The minimum direct gap and mean nearest-neighbour distance given here for 8 crystals that contain bromine were calculated, with PBEsol as the method and GPAW as the code.

| crystal | minimum direct gap (eV) | mean nearest-neighbour distance (Å) |
|---|---|---|
| In3Br2Cl (P-6m2) | 0.853 | 3.18 |
| K3BrO (Pm-3m) | 0.931 | 2.80 |
| Rb4TiPtBr12 (P-3m1) | 1.293 | 2.72 |
| Rb4ZrPtBr12 (P-3m1) | 1.407 | 2.77 |
| TlBr (CsCl type) | 1.525 | 3.38 |
| Ca6P3Br2Cl (P31m) | 2.069 | 2.81 |
| Cs2CdSnBr2Cl4 (I4/mmm) | 2.237 | 2.88 |
| PbBr2 (Pnma) | 3.152 | 2.97 |

For these crystals, knowing the minimum direct gap tells you little about the mean nearest-neighbour distance.